Films with (110) faces: work function and density of states near the Fermi level

We report calculated work function and density of states near the Fermi level for 10 films with (110) faces. Calculations used RPBE in SIESTA. Input structures were relaxed with PBE in a separate step.

```json
[
  {"crystal": "Ti2Zn(110)", "crystal structure": "I4/mmm", "film": "4.3 Å", "work function (eV)": 3.1, "DOS within 0.2 eV of the Fermi level (states/eV per atom)": 1.9},
  {"crystal": "CrAu4(110)", "crystal structure": "I4/m", "film": "13.9 Å", "work function (eV)": 4.4, "DOS within 0.2 eV of the Fermi level (states/eV per atom)": 0.4},
  {"crystal": "CaAl2C2(110)", "crystal structure": "P2/m", "film": "7.5 Å", "work function (eV)": 3.2, "DOS within 0.2 eV of the Fermi level (states/eV per atom)": 0.3},
  {"crystal": "ZrS(110)", "crystal structure": "P4/nmm", "film": "5.1 Å", "work function (eV)": 3.0, "DOS within 0.2 eV of the Fermi level (states/eV per atom)": 0.6},
  {"crystal": "NbMo(110)", "crystal structure": "CsCl type", "film": "6.8 Å", "work function (eV)": 4.1, "DOS within 0.2 eV of the Fermi level (states/eV per atom)": 1.2},
  {"crystal": "NiAu2Pd(110)", "crystal structure": "P4/mmm", "film": "4.1 Å", "work function (eV)": 4.9, "DOS within 0.2 eV of the Fermi level (states/eV per atom)": 1.3},
  {"crystal": "TaWMo(110)", "crystal structure": "Fmm2", "film": "5.3 Å", "work function (eV)": 3.6, "DOS within 0.2 eV of the Fermi level (states/eV per atom)": 1.1},
  {"crystal": "ZrCrRu2(110)", "crystal structure": "P4/mmm", "film": "4.5 Å", "work function (eV)": 3.6, "DOS within 0.2 eV of the Fermi level (states/eV per atom)": 1.2},
  {"crystal": "TiCo2Hg(110)", "crystal structure": "Heusler", "film": "6.4 Å", "work function (eV)": 3.7, "DOS within 0.2 eV of the Fermi level (states/eV per atom)": 0.8},
  {"crystal": "VCo2Si(110)", "crystal structure": "Heusler", "film": "8.0 Å", "work function (eV)": 4.3, "DOS within 0.2 eV of the Fermi level (states/eV per atom)": 0.7}
]
```

No correlation between density of states near the Fermi level and work function can be identified from these values.